Minimum direct gap, electron affinity and ionisation energy of films that contain hydrogen

We used VASP 6.6.1 with SCAN to calculate the minimum direct gap, electron affinity and ionisation energy of 7 films that contain hydrogen. The table shows what came out. For the crystal structures we relied on a previous relaxation done with r2SCAN.

| crystal | crystal structure | film | minimum direct gap (eV) | electron affinity (eV) | ionisation energy (eV) |
|---|---|---|---|---|---|
| K2HBrO(100) | P2_1/m | 6.3 Å | 3.9 | 0.77 | 4.7 |
| CaH2(010) | Pnma | 8.8 Å | 3.9 | 0.95 | 4.7 |
| Cs3HF2(001) | Immm | 19.2 Å | 3.3 | 0.30 | 3.0 |
| NaHO(010) | P2_1/m | 8.4 Å | 3.2 | 1.25 | 4.5 |
| SrCaOsH6(110) | F-43m | 10.4 Å | 2.3 | 1.80 | 4.1 |
| YH2Cl(11-20) | P6/mmm | 15.2 Å | 1.4 | 3.41 | 4.8 |
| SrAlSnH(11-20) | P3m1 | 8.9 Å | 0.7 | 3.48 | 4.0 |

Knowing the minimum direct gap of a crystal in this table does not tell us much about its ionisation energy. Of all the crystals in the table, YH2Cl(11-20) has the highest ionisation energy (4.8 eV) and Cs3HF2(001) the lowest (3.0 eV).